### Net spin moments per atom of crystals of space group P6_3/mmc

I calculated the net spin moments per atom of 8 crystals of space group P6_3/mmc with PW91, using FLEUR MaX-R8.1, and collect the results in the table below. Before these calculations, I had relaxed all structures with PBE. The mean atomic mass is given for reference and comes from the chemical formula, not from any calculation.

| crystal | mean atomic mass (u) | net moment per atom (μB) |
|---|---|---|
| NiAgO2 | 50 | 0.2 |
| RbNiCl3 | 50 | 0.4 |
| NbMn2 | 68 | 0.0 |
| Ti2Ag | 68 | 0.6 |
| NbFe2 | 68 | 0.7 |
| NbCo2 | 70 | 0.3 |
| InCoNi | 77 | 0.3 |
| Co3W | 90 | 0.2 |

The mean atomic masses and net spin moments per atom in the table do not vary together in any evident manner. I find the largest net spin moment per atom for NbFe2 (0.7 μB) and the smallest net spin moment per atom for NbMn2 (0.0 μB).